Each of the 7 films that contain phosphorus below is given with its electron affinity and minimum direct gap. These were calculated with HSE06 in the unnamed code. The crystal structures used here were relaxed beforehand with PBE.

| crystal | crystal structure | film | electron affinity (eV) | minimum direct gap (eV) |
|---|---|---|---|---|
| Ga5As4P(11-20) | R3m | 8.1 Å | 3.721 | 2.0 |
| BP(11-20) | R-3m | 9.7 Å | 4.684 | 1.5 |
| GaIn4P5(11-20) | R3m | 8.3 Å | 3.710 | 2.0 |
| Al6As5P(10-10) | P31m | 12.0 Å | 3.656 | 2.3 |
| Al5P3N2(11-20) | R3m | 3.6 Å | 3.291 | 2.8 |
| In2AsP(11-20) | R3m | 4.3 Å | 3.321 | 2.3 |
| Al2Ga3AsP4(11-20) | R3m | 7.9 Å | 3.957 | 2.3 |

In general, the larger the electron affinity, the smaller the minimum direct gap. This does not hold for Al2Ga3AsP4(11-20) and GaIn4P5(11-20). Al2Ga3AsP4(11-20) has the larger electron affinity of the two, 3.957 eV against 3.710 eV. Its minimum direct gap of 2.3 eV is larger than the 2.0 eV of GaIn4P5(11-20). Of these crystals, BP(11-20) has the largest electron affinity, at 4.684 eV. Al5P3N2(11-20) has the smallest electron affinity, at 3.291 eV.